So far I have finished 13 crystals that contain aluminium. The table shows their formation energy, volume per atom and minimum direct gap, all calculated with MS2 in VASP 6.6.1.

| crystal | formation energy (eV/atom) | volume per atom (Å³) | minimum direct gap (eV) |
|---|---|---|---|
| AlGaAsP (R3m) | -0.5126 | 21.5 | 1.703 |
| Al3SbAsP (Cm) | -0.4923 | 24.0 | 1.157 |
| AlGaBiAs (I2_12_12_1) | -0.1672 | 26.8 | 0.271 |
| Sc3AlGaN5 (Cm) | -1.4611 | 10.5 | 1.793 |
| GaAlN2 (R3m) | -1.0581 | 10.8 | 2.925 |
| YSc3AlN5 (Cm) | -1.7520 | 11.5 | 1.553 |
| Y2ScAl2N5 (R3m) | -1.3626 | 14.2 | 2.702 |
| AlGaSbAs (R3m) | -0.3097 | 25.7 | 0.884 |
| ScAlN2 (Pmmn) | -1.6331 | 9.9 | 1.203 |
| AlGa2Sb2As (Imm2) | -0.2254 | 26.5 | 0.541 |
| ScAl2Ga2N5 (R3m) | -1.1103 | 11.5 | 2.671 |
| Al3Ga2AsP4 (Imm2) | -0.5922 | 20.8 | 1.915 |
| YAlO3 (P3m1) | -3.1950 | 12.0 | 3.400 |

I see a general tendency for a larger volume per atom to go with a higher formation energy. I note an exception in YAlO3 compared with Sc3AlGaN5: its volume per atom is larger (12.0 Å³ versus 10.5 Å³), while its formation energy is lower (-3.1950 eV/atom versus -1.4611 eV/atom). The 6 crystals that contain arsenic have a mean volume per atom of 24.2 Å³, while the others average 11.5 Å³.